Calculated values of the volume per atom and formation energy for 18 crystals of space group Pm that contain silicon are summarized below. The calculations used PBE as implemented in SIESTA. The mean atomic mass in the table is not a result of the calculations but follows directly from the formula.

```
crystal        volume per atom (Å³)  mean atomic mass (u)  formation energy (eV/atom)
Ti7NiSi8                       14.7                  38.7                     -0.6513
Si3GeSnC3                      15.7                  39.0                      0.4782
Ti5Ni3Si8                      13.9                  40.0                     -0.5558
CoNi3Si4                       12.2                  43.4                     -0.5069
ZrTi3Si3Ge                     16.1                  49.0                     -0.7546
Ti3NiPd4Si8                    14.8                  53.3                     -0.4474
NiPdSi2                        13.7                  55.3                     -0.4729
Ti3IrSi4                       14.6                  56.0                     -0.6441
Ti3PdSi2Ge2                    16.4                  56.4                     -0.3620
Ni3RuSi2Ge2                    13.5                  59.8                     -0.3631
Ti3TaSi3Ge                     15.4                  60.2                     -0.6434
Ni3PdSi2Ge2                    13.8                  60.5                     -0.3634
Nb3MoSi4                       15.3                  60.9                     -0.4834
ZrHfNi2Si4                     14.4                  62.4                     -0.6028
Ni2Pd4SiGe2                    14.4                  79.6                     -0.4541
NiPd2PtSi2Ge2                  15.4                  83.5                     -0.4376
PdPt2IrSi4                     15.1                 100.1                     -0.6250
NiPt3Si2Ge2                    15.5                 105.7                     -0.4902
```

Sorting the crystals by volume per atom does not bring any clear order into their mean atomic masses. The volume per atom hardly distinguishes Ti3TaSi3Ge from NiPt3Si2Ge2, with 15.4 Å³ and 15.5 Å³. Their mean atomic masses, however, are 60.2 u and 105.7 u.